The table gives calculated values of the band gaps for 13 crystals of space group Amm2. The calculations were done in Quantum ESPRESSO 7.5 with r2SCAN. For the relaxation of the crystal structures, PBE was used, a different method from the one behind these values. Unlike the other columns, the mean atomic mass was not calculated in the runs but simply worked out from the formula.

| crystal | mean atomic mass (u) | band gap (eV) |
|---|---|---|
| Ta2Co3Mo3 | 103.3 | 0.00 |
| Ta2NbCN2 | 82.5 | 0.00 |
| Nb2Co3Mo3 | 81.3 | 0.00 |
| Ni4Pt2Si3 | 78.8 | 0.00 |
| Ti2Co3Mo3 | 70.0 | 0.00 |
| Ba2HfTiO6 | 59.7 | 3.29 |
| Ba2ZrTiO6 | 51.0 | 3.33 |
| Zr3TiS8 | 48.2 | 0.80 |
| Sr2ZrTiO6 | 41.0 | 3.39 |
| Li2TaNbO6 | 38.4 | 3.79 |
| KLaTi2O6 | 37.0 | 2.60 |
| NaLaTi2O6 | 35.4 | 2.65 |
| Mg3Zn5O8 | 33.0 | 2.16 |

In most cases, a crystal with a higher mean atomic mass has a smaller band gap. Ba2ZrTiO6 and Mg3Zn5O8 go against this tendency. Ba2ZrTiO6 has the higher mean atomic mass of the two (51.0 u against 33.0 u), but its band gap (3.33 eV) is larger than that of Mg3Zn5O8 (2.16 eV).

Sr2ZrTiO6 and NaLaTi2O6 also go against the tendency. Although Sr2ZrTiO6 has a higher mean atomic mass than NaLaTi2O6, at 41.0 u versus 35.4 u, the band gap of Sr2ZrTiO6 is larger, with 3.39 eV against 2.65 eV for NaLaTi2O6. The 7 crystals that contain oxygen have a mean band gap of 3.03 eV, while the others have a mean band gap of 0.13 eV.